Using GPAW 26.7.0 at the r2SCAN level, we have calculated the Fermi velocity and density of states near the Fermi level of 14 crystals that contain zinc. The results are collected in the table below. Unlike the other columns, the mean atomic mass is determined by the formula and not by calculation.

| crystal | structure | mean Fermi velocity (×10⁵ m/s) | DOS within 0.2 eV of the Fermi level (states/eV per atom) | mean atomic mass (u) |
|---|---|---|---|---|
| LiZnAuSn | F-43m | 11.290 | 0.218 | 97.0 |
| TiZnNi2 | Heusler | 3.823 | 0.698 | 57.7 |
| LiMg2Zn | Heusler | 11.487 | 0.241 | 30.2 |
| ZnCuTe2 | P3m1 | 4.753 | 0.478 | 96.0 |
| Sc2ZnIr | Heusler | 5.518 | 0.509 | 86.9 |
| ZnPd | P4/mmm | 11.138 | 0.210 | 85.9 |
| ZrZnCu2 | Heusler | 5.888 | 0.323 | 70.9 |
| HfTaZnPt | P4mm | 4.104 | 0.814 | 155.0 |
| ZnAl | Fd-3m | 13.631 | 0.339 | 46.2 |
| TiZnAg2 | Heusler | 4.425 | 0.467 | 82.2 |
| CaZn2 | P6/mmm | 6.312 | 0.620 | 56.9 |
| Zn2AsBr | R-3m | 7.003 | 0.164 | 71.4 |
| ZnCo2Ge | Heusler | 5.006 | 0.500 | 64.0 |
| ZnCuH2 | P4/mmm | 9.201 | 0.218 | 32.7 |

The density of states near the Fermi level is highest for HfTaZnPt, at 0.814 states/eV per atom, and lowest for Zn2AsBr, at 0.164 states/eV per atom. A higher density of states near the Fermi level is, for the most part, accompanied by a lower Fermi velocity. Comparing ZnAl with Zn2AsBr illustrates a departure from the trend. With a density of states near the Fermi level of 0.339 states/eV per atom against 0.164 states/eV per atom, ZnAl might be expected to follow the pattern, yet its Fermi velocity of 13.631 ×10⁵ m/s is higher than the 7.003 ×10⁵ m/s found for Zn2AsBr.